The Fermi velocity and density of states near the Fermi level given here for 9 crystals of space group P4/mmm were calculated, with PBE as the method and Elk as the code. Before these calculations, the structures had been relaxed with LDA. The mean atomic mass is not a result of the calculations. It follows directly from the formula.

| crystal | mean Fermi velocity (×10⁵ m/s) | DOS within 0.2 eV of the Fermi level (states/eV per atom) | mean atomic mass (u) |
|---|---|---|---|
| MnNi | 3.372 | 0.796 | 56.8 |
| NiRu | 4.037 | 1.267 | 79.9 |
| NiSi | 4.847 | 0.384 | 43.4 |
| InAgO | 5.701 | 0.218 | 79.6 |
| InAuO | 6.166 | 0.342 | 109.3 |
| NaInO | 6.305 | 0.208 | 51.3 |
| LiAg | 9.405 | 0.300 | 57.4 |
| CdAg | 14.683 | 0.246 | 110.1 |
| ZnAg | 14.692 | 0.234 | 86.6 |

The density of states near the Fermi level ranges from 0.208 states/eV per atom for NaInO to 1.267 states/eV per atom for NiRu. In most cases, the crystal with the higher Fermi velocity has the lower density of states near the Fermi level. Compare LiAg and InAgO: LiAg has a higher Fermi velocity, 9.405 ×10⁵ m/s against 5.701 ×10⁵ m/s, and still its density of states near the Fermi level of 0.300 states/eV per atom is higher than the 0.218 states/eV per atom of InAgO. Averaged over the 3 crystals that contain nickel, the density of states near the Fermi level is 0.816 states/eV per atom. For the rest it is 0.258 states/eV per atom.